Crystals that contain oxygen, with calculated minimum direct gaps

The data cover 9 crystals that contain oxygen. Their minimum direct gaps were computed in ABINIT 10.8.3 at the G0W0@LDA level. Before these calculations, all structures were relaxed with PBE+D3(BJ). The mean atomic mass follows directly from the formula of each crystal.

```
crystal  structure  mean atomic mass (u)  minimum direct gap (eV)
CaH2O2       P-3m1                 14.82                     6.96
MgH2O2       P-3m1                 11.66                     7.61
BiIO        P4/nmm                117.29                     2.84
GeO2        rutile                 34.88                     3.38
MgTiO3        P4mm                 24.03                     5.36
MgZrO3        P4mm                 32.71                     4.42
GeO2         P-3m1                 34.88                     5.30
MgGeO3        P4mm                 28.99                     4.53
BiBrO       P4/nmm                101.63                     3.67
```

In most cases, the crystal with the larger minimum direct gap has the lower mean atomic mass. Some pairs break this pattern. Against the trend, the mean atomic mass of GeO2 (P-3m1) is higher than that of MgZrO3, at 34.88 u against 32.71 u. This holds although the minimum direct gap of GeO2 (P-3m1) is larger, at 5.30 eV against 4.42 eV. The largest value of the minimum direct gap is 7.61 eV, for MgH2O2. The smallest is 2.84 eV, for BiIO.